## Sheets that contain nickel compared by work function and net spin moment per atom

Each row gives the calculated work function and net spin moment per atom of one of 8 sheets that contain nickel (rev-vdW-DF2, VASP).

```
crystal            form  work function (eV)  net moment per atom (μB)
CoNiBr4        2 layers                 6.0                     0.812
FeNiCl4        2 layers                 5.9                     1.000
FeNi2Br6   single layer                 5.5                     0.889
MnNiP2S6       2 layers                 5.4                     0.699
NiI2           4 layers                 5.3                     0.657
NiSnP2Se6      2 layers                 5.1                     0.164
CoNiI4         2 layers                 5.0                     0.477
Fe2NiSe3   single layer                 4.6                     0.004
```

At the extremes of work function stand CoNiBr4 with 6.0 eV and Fe2NiSe3 with 4.6 eV. Crystals with a larger work function mostly have a larger net spin moment per atom as well. Compare CoNiBr4 and FeNiCl4: the work function is 6.0 eV against 5.9 eV, so larger for CoNiBr4, but the net spin moment per atom of CoNiBr4, 0.812 μB, is smaller than the 1.000 μB of FeNiCl4.